# Computed lattice parameter c, formation energy, volume per atom and band gap of crystals of space group P2_1/c that contain sulfur

Below are the lattice parameter c, formation energy, volume per atom and band gap of 6 crystals of space group P2_1/c that contain sulfur, all calculated with PBE using Quantum ESPRESSO.

| crystal | c (Å) | formation energy (eV/atom) | volume per atom (Å³) | band gap (eV) |
|---|---|---|---|---|
| TaRuS4 | 5.872 | −0.4911 | 16.963 | 0.00 |
| CaBeS4 | 6.113 | −0.7865 | 18.732 | 1.89 |
| BaBeS4 | 7.395 | −0.7301 | 22.176 | 0.81 |
| MgBeS4 | 5.859 | −0.6465 | 16.590 | 2.02 |
| SrBeS4 | 5.582 | −0.7710 | 23.320 | 0.86 |
| LaAgTeS | 7.802 | −1.2785 | 25.751 | 0.71 |

The volume per atom and the formation energy tend to move in opposite directions in this set. TaRuS4 does not follow this: its volume per atom is larger than that of MgBeS4 (16.963 Å³ against 16.590 Å³), yet its formation energy is higher (−0.4911 eV/atom against −0.6465 eV/atom). Of the crystals in the table, LaAgTeS has the largest volume per atom, at 25.751 Å³, and MgBeS4 has the smallest volume per atom, at 16.590 Å³.